The table lists mean nearest-neighbour distance and formation energy for 11 crystals that contain oxygen, calculated at the PBE level with Quantum ESPRESSO. The mean atomic mass is not a calculated result but follows from the formula.

| crystal | mean nearest-neighbour distance (Å) | formation energy (eV/atom) | mean atomic mass (u) |
|---|---|---|---|
| Na2LiN3O6 (Imm2) | 1.554 | -0.8470 | 16 |
| Al2O3 (Pna2_1) | 1.817 | -2.9601 | 20 |
| Ca2LaRuO6 (R-3) | 2.098 | -2.3759 | 42 |
| CdSeO4 (Cmcm) | 1.769 | -0.8500 | 43 |
| La2Ti2O7 (Fd-3m) | 2.077 | -3.2908 | 44 |
| Cd2SiO4 (I4/mmm) | 1.949 | -1.5282 | 45 |
| La2MnCoO6 (Fm-3m) | 2.078 | -2.4241 | 49 |
| SnO2 (P3_121) | 1.969 | -1.2644 | 50 |
| La2YScO6 (P-3m1) | 2.306 | -3.1261 | 51 |
| Pb2SO5 (C2/m) | 1.806 | -1.3928 | 66 |
| HfMoPb3O7 (I4mm) | 2.173 | -1.8133 | 84 |

The formation energies span -3.2908 eV/atom (La2Ti2O7) to -0.8470 eV/atom (Na2LiN3O6). A larger mean nearest-neighbour distance generally goes with a lower formation energy across these crystals. HfMoPb3O7 and Al2O3 go against this tendency: HfMoPb3O7 has the larger mean nearest-neighbour distance (2.173 Å against 1.817 Å), yet its formation energy is higher (-1.8133 eV/atom against -2.9601 eV/atom). Another counterexample comes from Ca2LaRuO6, whose mean nearest-neighbour distance (2.098 Å) is larger than that of La2Ti2O7 (2.077 Å). Its formation energy, however, is higher, at -2.3759 eV/atom versus -3.2908 eV/atom for La2Ti2O7.